Calculated density and band gap for crystals that contain barium

Here are density and band gap for 6 crystals that contain barium. Every value was calculated with revPBE, using GPAW. With revPBE, calculated band gaps usually come out below the measured ones.

```
crystal                    density (g/cm³)  band gap (eV)
BaNbO3 (cubic perovskite)             6.49            0.0
Ba2NaLiPd2H6 (P-3m1)                  4.47            1.3
BaRuO3 (cubic perovskite)             7.03            0.0
BaTiO3 (P4mm)                         5.57            1.8
BaCd2As2 (P-3m1)                      5.84            0.2
BaF2 (fluorite)                       4.55            6.7
```

For the 3 entries that contain oxygen, the mean band gap comes to 0.6 eV. The remaining crystals average 2.7 eV. Mostly, the crystals with a larger band gap show a lower density. BaTiO3 goes against this: its band gap is larger than that of Ba2NaLiPd2H6 (1.8 eV against 1.3 eV), yet its density is higher, 5.57 g/cm³ against 4.47 g/cm³.